GPAW was used with PBEsol to calculate the electron affinity, maximum atomic spin moment and ionisation energy of 7 films that contain selenium. The table gives the results.

```
crystal          crystal structure   film  electron affinity (eV)  max. spin moment of an atom (μB)  ionisation energy (eV)
CrAgTeSe(11-20)                R3m  6.5 Å                   5.011                              3.06                     5.1
Mn2SeS(11-20)                 P3m1  4.0 Å                   4.503                              4.24                     4.7
MnZnSe2(11-20)                P3m1  8.1 Å                   4.491                              4.20                     5.0
MnCdSeS(11-20)                 R3m  3.8 Å                   4.359                              4.11                     4.7
MnHgTeSe(11-20)               P3m1  4.4 Å                   4.318                              4.15                     4.9
MnCdTeSe(11-20)                R3m  4.4 Å                   4.130                              4.18                     4.7
CrCdSe2(11-20)                 R3m  4.2 Å                   4.064                              3.33                     4.1
```

The maximum atomic spin moment ranges from 3.06 μB for CrAgTeSe(11-20) to 4.24 μB for Mn2SeS(11-20). Here the maximum atomic spin moment does not follow the electron affinity in any clear pattern.